Crystals of the WC type: Fermi velocity and lattice parameter a

I ran PBE calculations in Quantum ESPRESSO 7.5 for 14 crystals of the WC type. The table gives their Fermi velocity and lattice parameter a.

| crystal | mean Fermi velocity (×10⁵ m/s) | a (Å) |
|---|---|---|
| BN | 8.70 | 2.48 |
| CrN | 3.32 | 2.68 |
| VAl | 3.50 | 2.76 |
| TiAg | 2.55 | 2.86 |
| WN | 6.97 | 2.86 |
| AgAu | 12.71 | 2.91 |
| AlAg | 9.89 | 2.98 |
| LiMg | 8.43 | 3.11 |
| WSi | 4.87 | 3.14 |
| InN | 4.01 | 3.26 |
| TaP | 4.10 | 3.32 |
| AlP | 11.30 | 3.57 |
| InP | 8.14 | 3.84 |
| YTe | 2.72 | 4.11 |

There is no clear link between lattice parameter a and Fermi velocity among these crystals.